For 13 crystals that contain strontium, the volume per atom and band gap given below were obtained from PBEsol calculations performed with the unnamed plane-wave code.

```json
[
  {"crystal": "SrCdSnH2 (P3m1)", "volume per atom (Å³)": 18.400, "band gap (eV)": 0.00},
  {"crystal": "Sr3Ru2O7 (I4/mmm)", "volume per atom (Å³)": 12.831, "band gap (eV)": 0.00},
  {"crystal": "SrCaTa2O6 (I-42m)", "volume per atom (Å³)": 12.586, "band gap (eV)": 0.00},
  {"crystal": "Sr2TiCrO6 (P4/mmm)", "volume per atom (Å³)": 11.334, "band gap (eV)": 0.00},
  {"crystal": "SrMg2ZnIn (I4mm)", "volume per atom (Å³)": 25.345, "band gap (eV)": 0.00},
  {"crystal": "Ba2SrCaCu4Bi4 (C2/m)", "volume per atom (Å³)": 27.345, "band gap (eV)": 0.00},
  {"crystal": "SrAlGeH (P3m1)", "volume per atom (Å³)": 18.741, "band gap (eV)": 0.51},
  {"crystal": "SrCaAsI (Pmm2)", "volume per atom (Å³)": 43.092, "band gap (eV)": 0.64},
  {"crystal": "Sr2TeS (P4/mmm)", "volume per atom (Å³)": 31.638, "band gap (eV)": 1.77},
  {"crystal": "Sr2ScBiO6 (R-3)", "volume per atom (Å³)": 13.701, "band gap (eV)": 2.21},
  {"crystal": "BaSrZrTiO6 (P4_2/mmc)", "volume per atom (Å³)": 13.185, "band gap (eV)": 2.41},
  {"crystal": "SrCd2F6 (P-3m1)", "volume per atom (Å³)": 13.938, "band gap (eV)": 3.64},
  {"crystal": "Ba3SrMo4O16 (P1)", "volume per atom (Å³)": 15.858, "band gap (eV)": 3.95}
]
```

The largest volume per atom in the table is that of SrCaAsI, at 43.092 Å³, whereas Sr2TiCrO6, at 11.334 Å³, has the smallest. A comparison of the band gap with the volume per atom reveals no clear trend for the crystals listed. For the 6 crystals that contain oxygen, the mean volume per atom amounts to 13.249 Å³. The remaining crystals average 25.500 Å³.